## Computed bulk modulus, electronic permittivity, Young's modulus and birefringence across crystals of space group I-42m

The table lists bulk modulus, electronic permittivity, Young's modulus and birefringence for 7 crystals of space group I-42m, all calculated with PBEsol in VASP 6.6.1. Calculations of this kind say nothing about whether each crystal can actually be made, and some of them are known only on paper.

```
crystal,bulk modulus (GPa),electronic relative permittivity,Young's modulus (GPa),"birefringence, extraordinary less ordinary index"
Cs3NbO8,30.3,3.0,31.40,0.00
Li3NbO8,55.9,3.2,75.30,0.03
Na2CdSiS4,40.9,4.4,20.34,-0.25
Mg4TeSe2S,47.1,4.9,40.01,0.01
Mg2AlAgS4,65.1,5.0,53.07,-0.07
Zn2AlAgS4,77.1,6.2,74.65,-0.02
Be2InCuS4,86.2,6.9,104.77,0.05
```

The highest electronic permittivity in the table is that of Be2InCuS4 (6.9), the lowest that of Cs3NbO8 (3.0). There is a general tendency here for a higher bulk modulus to go with a higher electronic permittivity. Compare Li3NbO8 with Na2CdSiS4: Li3NbO8 has the higher bulk modulus (55.9 GPa against 40.9 GPa) but the lower electronic permittivity (3.2 against 4.4).